Crystals of space group P4/mmm that contain oxygen compared by formation energy and density of states near the Fermi level

I ran PBEsol calculations in Quantum ESPRESSO for 8 crystals of space group P4/mmm that contain oxygen, and the table collects the resulting formation energy and density of states near the Fermi level. The mean atomic mass is not a result of the calculations. I read it off the formula.

```
crystal    formation energy (eV/atom)  DOS within 0.2 eV of the Fermi level (states/eV per atom)  mean atomic mass (u)
Sr2MnNiO6                       -1.99                                                       0.76                    38
SrCaW2O6                        -2.41                                                       0.31                    59
Ba2NbRuO6                       -2.49                                                       0.31                    56
Ca2TiRuO6                       -2.52                                                       0.34                    33
Ba2TiRuO6                       -2.56                                                       0.37                    52
Sr2TiRuO6                       -2.59                                                       0.34                    42
BaCaTa2O6                       -2.93                                                       0.24                    64
La2AlFeO6                       -2.93                                                       0.26                    46
```

As a rule of thumb, the mean atomic mass and the density of states near the Fermi level pull in opposite directions here: where the mean atomic mass is higher, the density of states near the Fermi level tends to be lower. The tendency does not hold for SrCaW2O6 compared with La2AlFeO6. Although the mean atomic mass of SrCaW2O6 is higher (59 u against 46 u), its density of states near the Fermi level, 0.31 states/eV per atom, is higher than the 0.26 states/eV per atom of La2AlFeO6.